The following entries cover 9 crystals of three elements. Their minimum direct gaps are calculated values, obtained with HSEsol in VASP. The calculations start from structures relaxed beforehand with r2SCAN. Unlike the other columns, the mean atomic mass comes from the formula rather than from the calculations.

```
crystal          structure  mean atomic mass (u)  minimum direct gap (eV)
NaLiS2            P6_3/mmc                  23.5                      2.5
Mg3Zr2O7            Cmc2_1                  30.6                      6.0
GaBP2                  R3m                  35.6                      2.1
LiInO2            P6_3/mmc                  38.4                      3.3
MgCdS2                 R3m                  50.2                      2.8
MgCdSe2               R-3m                  73.7                      1.6
Cd4SeS3                 Pm                  78.1                      1.8
CsCu2Br3              Cmcm                  83.3                      3.0
HfPbO3    cubic perovskite                  86.7                      3.4
```

At one end of the range stands Mg3Zr2O7, with a minimum direct gap of 6.0 eV. At the other stands MgCdSe2, with 1.6 eV. The values give no sign of a systematic link between the mean atomic mass and the minimum direct gap. Averaged over the 3 crystals that contain oxygen, the minimum direct gap is 4.2 eV. The remaining crystals average 2.3 eV.